Minimum optical phonon frequency, volume per atom and shear modulus for a set of crystals that contain copper

For this part of the work we calculated the minimum optical phonon frequency, volume per atom and shear modulus of 10 crystals that contain copper, using MACE-MPA-0 as implemented in MACE, and the results are collected in the table below. Unlike the other columns, the mean atomic mass was not calculated but taken from the formula of each crystal.

```
crystal              min. optical phonon at Γ (cm⁻¹)  mean atomic mass (u)  volume per atom (Å³)  shear modulus (GPa)
Cu3Rh (R-3m)                                      77                  73.4                12.807                 62.6
CoCu3 (P-6m2)                                     75                  62.4                11.704                 49.9
CeCuAgGe2 (I-4m2)                                 38                  91.4                19.234                 42.0
MgCuO2 (P-4m2)                                   183                  30.0                10.829                 35.3
TiCoCu2 (Pmmm)                                    87                  58.5                12.755                 35.3
SrCuSO (Cmcm)                                     50                  49.8                19.306                 28.0
CuAuSi4Sn4 (C2)                                   17                  84.8                20.850                 12.7
LiIn2Cu3 (P6_3/mmc)                               32                  71.2                18.745                  8.1
TlCu7O4 (C2/m)                                    33                  59.4                14.915                  7.9
InCu3O2 (P2)                                      27                  56.2                15.543                  7.7
```

The highest minimum optical phonon frequency in the table belongs to MgCuO2 (183 cm⁻¹), and the lowest to CuAuSi4Sn4 (17 cm⁻¹). The table suggests that a higher minimum optical phonon frequency goes, more often than not, with a smaller volume per atom. The comparison between SrCuSO and InCu3O2 runs the other way. Although the minimum optical phonon frequency of SrCuSO is higher, at 50 cm⁻¹ against 27 cm⁻¹, its volume per atom is larger, at 19.306 Å³ against 15.543 Å³.